The table lists the defect formation energy, outward shift of the neighbours, gap between filled and empty levels and maximum shift of a host atom of 8 point defects in crystals that contain zinc. All values were calculated with PBE in VASP.

```
crystal,crystal structure,defect,defect formation energy (eV),mean outward shift of neighbours (Å),gap between filled and empty levels (eV),max. shift of a host atom (Å)
ZnCd2Se2S,Imm2,"Se-on-S antisite, cell of 30 atoms",0.0,0.09,0.699,0.1
ZnCdO2,R3m,"O vacancy (next to 1 Cd and 3 Zn), cell of 27 atoms",3.1,0.04,0.756,0.4
MgZn3O4,R3m,"Zn-on-Mg antisite, cell of 32 atoms",2.4,0.02,0.948,0.0
MgZnO2,R-3m,"O vacancy (next to 6 Mg), cell of 31 atoms",6.6,0.02,0.113,0.0
ZnSnN2,R3m,"N vacancy (next to 3 Sn and 1 Zn), cell of 27 atoms",1.3,-0.02,0.000,0.2
MgZnTe2,P3m1,"Zn vacancy (site 2 of 2), cell of 31 atoms",2.5,-0.07,0.000,0.3
Cu2ZnSnSe4,I-4,"Cu vacancy (site 1 of 2), cell of 31 atoms",0.5,-0.09,0.000,0.1
ZnHgTeS,P3m1,"Hg vacancy, cell of 35 atoms",1.8,-0.12,0.000,0.2
```

Crystals that contain oxygen number 3. On average their gap between filled and empty levels is 0.606 eV, against 0.140 eV for the others. In most cases, a larger outward shift of the neighbours comes with a larger gap between filled and empty levels. The Se-on-S antisite in ZnCd2Se2S and the Zn-on-Mg antisite in MgZn3O4 go against this trend. The Se-on-S antisite in ZnCd2Se2S has the larger outward shift of the neighbours of the two, 0.09 Å against 0.02 Å. Yet its gap between filled and empty levels is smaller: 0.699 eV against 0.948 eV. The energies are for neutral defects. Atoms are taken from or given to the pure elements.